LDA calculations in Quantum ESPRESSO 7.5 gave the band gaps listed here for 14 crystals that contain barium. Structures: relaxed with r2SCAN before these calculations. The mean atomic mass follows directly from the formula.

```json
[
  {"crystal": "Ba2TaAsO6", "structure": "P4/mmm", "band gap (eV)": 0.000, "mean atomic mass (u)": 62.65},
  {"crystal": "Ba2NbFeO6", "structure": "P4/mmm", "band gap (eV)": 0.000, "mean atomic mass (u)": 51.94},
  {"crystal": "Ba2LaRuO6", "structure": "R-3", "band gap (eV)": 0.000, "mean atomic mass (u)": 61.06},
  {"crystal": "BaCrO3", "structure": "cubic perovskite", "band gap (eV)": 0.000, "mean atomic mass (u)": 47.46},
  {"crystal": "BaMoO3", "structure": "cubic perovskite", "band gap (eV)": 0.000, "mean atomic mass (u)": 56.26},
  {"crystal": "BaWO3", "structure": "cubic perovskite", "band gap (eV)": 0.000, "mean atomic mass (u)": 73.83},
  {"crystal": "Ba2TiPbO6", "structure": "Pmm2", "band gap (eV)": 0.263, "mean atomic mass (u)": 62.57},
  {"crystal": "Ba2TiPbO6", "structure": "P4/mmm", "band gap (eV)": 0.715, "mean atomic mass (u)": 62.57},
  {"crystal": "Ba3GeSe4", "structure": "P4/mmm", "band gap (eV)": 1.115, "mean atomic mass (u)": 100.06},
  {"crystal": "BaPdO3", "structure": "P6_3/mmc", "band gap (eV)": 1.347, "mean atomic mass (u)": 58.35},
  {"crystal": "Ba2S3", "structure": "I4_1md", "band gap (eV)": 1.424, "mean atomic mass (u)": 74.17},
  {"crystal": "BaNaHfNbO6", "structure": "F-43m", "band gap (eV)": 2.423, "mean atomic mass (u)": 52.77},
  {"crystal": "BaZr2PbO6", "structure": "P4mm", "band gap (eV)": 3.057, "mean atomic mass (u)": 62.30},
  {"crystal": "BaZrO3", "structure": "cubic perovskite", "band gap (eV)": 3.101, "mean atomic mass (u)": 55.31}
]
```

Sorting by band gap gives no clear order in mean atomic mass.